Fermi velocity, degree of spin polarisation near the Fermi level and maximum atomic spin moment for a set of crystals of three elements

The table below lists the Fermi velocity, degree of spin polarisation near the Fermi level and maximum atomic spin moment of 8 crystals of three elements, as calculated with r2SCAN in VASP. The geometries were not optimised in this step, having previously been relaxed with PBEsol.

| crystal | mean Fermi velocity (×10⁵ m/s) | degree of spin polarisation (%) | max. spin moment of an atom (μB) |
|---|---|---|---|
| NbMnC2 (Amm2) | 3.8 | 19 | 2.77 |
| ScVHg (I4mm) | 3.6 | 31 | 1.15 |
| MnCoNi2 (C2/m) | 3.0 | 61 | 3.37 |
| Co2NiRu (P-6m2) | 3.0 | 17 | 1.75 |
| CaCoO2 (P4/mmm) | 3.0 | 78 | 1.93 |
| VPtSi (half-Heusler) | 1.8 | 100 | 1.11 |
| DyPtBi (half-Heusler) | 0.5 | 95 | 4.75 |
| LiTbSi (half-Heusler) | 0.4 | 95 | 5.85 |

- The degree of spin polarisation near the Fermi level ranges from 17 % for Co2NiRu to 100 % for VPtSi.
- Crystals with a higher degree of spin polarisation near the Fermi level tend, on the whole, to have a lower Fermi velocity.
- ScVHg departs from this trend. Its degree of spin polarisation near the Fermi level is higher than that of Co2NiRu (31 % against 17 %), yet its Fermi velocity is higher (3.6 ×10⁵ m/s against 3.0 ×10⁵ m/s).